This table holds minimum direct gap and volume per atom of 15 crystals that contain yttrium. Each value is a PBEsol result from VASP 6.6.1.

| crystal | structure | minimum direct gap (eV) | volume per atom (Å³) |
|---|---|---|---|
| YScAl4N6 | Cm | 2.693 | 11.95 |
| Y2HSe2I | Pmm2 | 0.316 | 23.31 |
| LuYMgO4 | I4mm | 3.300 | 11.49 |
| YAuO2 | P6_3/mmc | 2.616 | 16.17 |
| La5YO9 | Cm | 3.901 | 15.52 |
| RbYCdN2 | P222 | 0.373 | 24.10 |
| Y2TeO6 | R-3 | 2.991 | 17.15 |
| LuYAl2O6 | R32 | 5.321 | 9.89 |
| Y2ScAlO6 | I4/m | 3.362 | 11.05 |
| YNbO4 | Pmn2_1 | 2.719 | 12.53 |
| KYTi2O6 | P4/mmm | 2.014 | 11.43 |
| Y2InCu3O6 | C2/m | 1.888 | 14.67 |
| Y2CoAgSb2 | R3m | 0.851 | 22.24 |
| Y3GaN4 | P-43m | 0.359 | 16.07 |
| YIn3C3 | P6_3/mmc | 0.415 | 15.99 |

- The volume per atom ranges from 9.89 Å³ for LuYAl2O6 to 24.10 Å³ for RbYCdN2.
- Sorting by volume per atom brings out an inverse trend. A larger volume per atom generally means a smaller minimum direct gap.
- Against the trend, La5YO9 has a larger volume per atom than KYTi2O6, 15.52 Å³ against 11.43 Å³, and a minimum direct gap that is larger, 3.901 eV against 2.014 eV.